Calculated values of change in volume per atom and distance to the site's neighbours across point defects in crystals that contain gallium

For 10 point defects in crystals that contain gallium, we calculated the change in volume per atom and distance to the site's neighbours with PET-OMat-S, using UPET 0.3.1, and the results are collected in the table below.

| crystal | crystal structure | defect | change in volume (%) | mean distance to neighbours (Å) |
|---|---|---|---|---|
| Ga2InN3 | P3m1 | 8.33% Ge | -0.301 | 1.93 |
| AlGa7P6N2 | R3m | C-doped, cell of 48 atoms | 0.121 | 2.12 |
| GaInAsP | Pmm2 | C-doped, cell of 32 atoms | -3.004 | 2.15 |
| Sc5GaN6 | P-3m1 | Hf-doped, cell of 48 atoms | 0.138 | 2.22 |
| Ga2O3 | R-3c | 25% Cd | 9.056 | 2.29 |
| AlGa4InP6 | R3 | Si-doped, cell of 24 atoms | -0.886 | 2.29 |
| Al2Ga2PN3 | P3m1 | Si-doped, cell of 32 atoms | -0.153 | 2.36 |
| GaSb | zinc blende | Ni-doped, cell of 32 atoms | -1.785 | 2.49 |
| Al4GaAs5 | R3m | S-doped, cell of 30 atoms | -0.601 | 2.49 |
| Zn2GaAgSe4 | I-42m | Cl-doped, cell of 32 atoms | 1.011 | 2.76 |

The distance to the site's neighbours ranges from 1.93 Å for Ga2InN3 with 8.33% Ge up to 2.76 Å for Cl-doped Zn2GaAgSe4. Sorting the crystals by distance to the site's neighbours brings no visible order to their change in volume per atom. Of the entries, 3 crystals contain indium, and their mean distance to the site's neighbours is 2.12 Å, whereas the remaining crystals average 2.39 Å.